Calculated ionisation energy, surface energy and mean nearest-neighbour distance of films that contain nitrogen

This table gathers calculated values of ionisation energy, surface energy and mean nearest-neighbour distance for 17 films that contain nitrogen. The calculations used PBE and were run in Quantum ESPRESSO.

```
crystal,crystal structure,film,ionisation energy (eV),surface energy (J/m²),mean nearest-neighbour distance (Å)
GaAlN2(100),Pmn2_1,6.3 Å,5.841,1.9,1.850
ZnGeN2(11-20),R3m,4.8 Å,5.597,1.2,1.842
AlGaIn2N4(11-20),P3m1,6.7 Å,5.455,1.2,1.963
Al2PN(11-20),R3m,5.2 Å,5.205,0.8,1.979
AlBN2(11-20),P3m1,7.2 Å,4.960,0.9,1.597
Li2CN2(100),I4/mmm,7.4 Å,4.945,0.4,1.548
HgGeAsN(11-20),P3m1,5.8 Å,4.791,0.3,2.058
ScGaN2(11-20),P3m1,6.8 Å,4.447,1.3,1.945
ScAlGaN3(11-20),P3m1,4.6 Å,4.077,2.5,1.983
YAl3N4(100),C2/m,14.8 Å,3.679,1.9,1.985
YScInN3(11-20),P3m1,8.4 Å,3.576,2.0,2.191
ScN(001),rock salt,9.0 Å,3.536,1.2,2.189
ScTiCN(11-20),R3m,6.2 Å,3.472,2.5,2.007
YScN2(110),P4/mmm,16.6 Å,3.222,0.9,2.294
Lu2Sc3N5(010),Immm,4.6 Å,3.176,1.1,2.156
Sr2N(11-20),R-3m,7.7 Å,2.174,0.5,2.384
BaLi4N2(110),I4_1/amd,4.1 Å,2.170,1.1,1.977
```

As a general tendency, the ionisation energy is lower in crystals whose mean nearest-neighbour distance is larger. YScInN3(11-20) and BaLi4N2(110) go against this trend: YScInN3(11-20) has the larger mean nearest-neighbour distance of the two (2.191 Å against 1.977 Å), yet its ionisation energy is higher (3.576 eV against 2.170 eV).